For each of 11 films with (010) faces, the surface energy and mean nearest-neighbour distance were calculated using CHGNet 0.3.0 as implemented in the chgnet package, and the results are collected in the following table.

```
crystal	crystal structure	film	surface energy (J/m²)	mean nearest-neighbour distance (Å)
Ge2TeSe(010)	Cm	6.1 Å	0.183	2.6439
Hf2NiCu(010)	Amm2	6.4 Å	1.393	2.5742
ZnCd3Se2S2(010)	Cm	8.4 Å	0.182	2.4589
NiSi(010)	Pnma	10.2 Å	1.315	2.2710
CsO(010)	Immm	12.7 Å	0.040	2.1909
Na2CoSnO4(010)	C2/m	4.7 Å	0.754	2.0629
Sc3AlN4(010)	C2/m	4.6 Å	1.721	2.0565
HfWO4(010)	Cmmm	10.5 Å	0.665	2.0288
ZrHfO4(010)	Pmmn	3.6 Å	0.688	2.0058
NbAlO4(010)	Cmmm	9.7 Å	0.400	1.9175
TiNbO4(010)	Cmmm	6.8 Å	0.312	1.9167
```

We find no consistent trend linking the mean nearest-neighbour distance to the surface energy among the entries listed. The mean nearest-neighbour distance ranges from 1.9167 Å for TiNbO4(010) to 2.6439 Å for Ge2TeSe(010).